Each of the 11 films with (10-10) faces below appears with its electron affinity and ionisation energy, computed with HSE06 in VASP 6.6.1. With PBE, the crystal structures had been relaxed prior to the calculations reported here.

```
crystal            crystal structure    film  electron affinity (eV)  ionisation energy (eV)
BN(10-10)                   wurtzite   6.6 Å                   1.108                   6.554
LiI(10-10)                  wurtzite   4.0 Å                   1.652                   7.356
MgO(10-10)                  P6_3/mmc  15.2 Å                   1.861                   6.383
LaCl3(10-10)                  P6_3/m  13.2 Å                   2.845                   8.584
NaS(10-10)                     P-62m  17.7 Å                   2.923                   4.425
CdS(10-10)                    P6_3mc   3.6 Å                   3.486                   6.369
InAs(10-10)                 wurtzite   3.8 Å                   3.496                   5.471
InSb(10-10)                 wurtzite  12.1 Å                   3.885                   4.911
CdTe(10-10)                 wurtzite  16.2 Å                   3.946                   5.775
SnPb2Te2Se(10-10)              P-3m1   7.8 Å                   3.968                   5.082
PbS(10-10)                    P6_3mc  14.2 Å                   4.019                   5.141
```

Of all entries, PbS(10-10) has the largest electron affinity (4.019 eV) and BN(10-10) the smallest (1.108 eV). On the whole, the electron affinity runs against the ionisation energy, with a higher ionisation energy usually accompanied by a smaller electron affinity. This does not hold for CdTe(10-10) and NaS(10-10). The ionisation energy of CdTe(10-10) is higher (5.775 eV against 4.425 eV), while its electron affinity is larger (3.946 eV against 2.923 eV). An exception of the same kind is LaCl3(10-10) compared with BN(10-10). Here LaCl3(10-10) has the higher ionisation energy (8.584 eV against 6.554 eV for BN(10-10)), and its electron affinity is nevertheless larger (2.845 eV against 1.108 eV). A close match in ionisation energy does not mean a close match in electron affinity: MgO(10-10) and CdS(10-10) have 6.383 eV and 6.369 eV, but 1.861 eV and 3.486 eV.